**Calculated formation energy, volume per atom and density of crystals of space group P4/nmm that contain bismuth**

This table covers 6 crystals of space group P4/nmm that contain bismuth. The formation energy, volume per atom and density shown for each were computed with PBE, and the runs were done in Quantum ESPRESSO.

| crystal | formation energy (eV/atom) | volume per atom (Å³) | density (g/cm³) |
|---|---|---|---|
| CuBiSeO | -0.64 | 17.7 | 8.62 |
| LiBeBi | -0.04 | 19.2 | 6.49 |
| LiPd2BiO4 | -1.02 | 13.5 | 7.59 |
| Pt2Bi | -0.10 | 20.1 | 16.51 |
| CrBiPO | -0.55 | 17.1 | 7.49 |
| InBi | 0.00 | 31.0 | 8.66 |

The formation energy is highest for InBi, with 0.00 eV/atom, and lowest for LiPd2BiO4, with -1.02 eV/atom. Crystals with a higher formation energy mostly have a larger volume per atom as well, though the trend is not strict. The trend does not hold for LiBeBi and Pt2Bi. With -0.04 eV/atom against -0.10 eV/atom, LiBeBi has the higher formation energy, and still its volume per atom, at 19.2 Å³, is smaller than that of Pt2Bi, at 20.1 Å³. The 3 crystals that contain oxygen have a mean formation energy of -0.74 eV/atom, and the others one of -0.05 eV/atom. PBE usually gives volumes slightly larger than measured, and so densities slightly too low. Whether all of these crystals can actually be made is not something these calculations tell us. Some exist only on paper.